Using MACE 0.3.16 with MACE-MPA-0, I obtained maximum shift of a host atom and defect formation energy for 10 point defects in crystals that contain germanium. These are listed in the table.

\begin{tabular}{lrrrr}
\hline
crystal & crystal structure & defect & max. shift of a host atom (Å) & defect formation energy (eV) \\
\hline
Zr2SiGeO8 & I-4 & Zr vacancy (site 2 of 2), cell of 23 atoms & 0.457 & 15.549 \\
Ge2SiN4 & P2\_1/m & N vacancy (site 3 of 4), cell of 27 atoms & 0.342 & 3.530 \\
MoSiGe & I4mm & Mo vacancy, cell of 26 atoms & 0.060 & 2.444 \\
Si8Ge3Sn & Cm & Si vacancy (site 5 of 8), cell of 23 atoms & 2.089 & 1.372 \\
Y2MgGe2 & P4/mbm & Mg vacancy, cell of 29 atoms & 0.050 & 1.317 \\
Si5Ge & I-4m2 & Cu interstitial, cell of 31 atoms & 0.072 & 1.210 \\
Si5Ge2C & Pmm2 & C vacancy, cell of 31 atoms & 0.195 & 0.358 \\
Ge4Te3S & Pm & Ge vacancy (site 3 of 4), cell of 31 atoms & 0.260 & 0.125 \\
BeGeTeC & I2\_12\_12\_1 & Te vacancy, +3\% biaxial strain in the (010) plane, cell of 31 atoms & 0.334 & -0.119 \\
SiGe & Pm & O interstitial, cell of 33 atoms & 0.516 & -1.971 \\
\hline
\end{tabular}

No clear connection between the defect formation energy and the maximum shift of a host atom shows up in these results. The highest defect formation energy in the table belongs to the Zr vacancy in Zr2SiGeO8 (15.549 eV), the lowest to the O interstitial in SiGe (−1.971 eV).

The defects are neutral, and their energies are for atoms exchanged with the pure elements.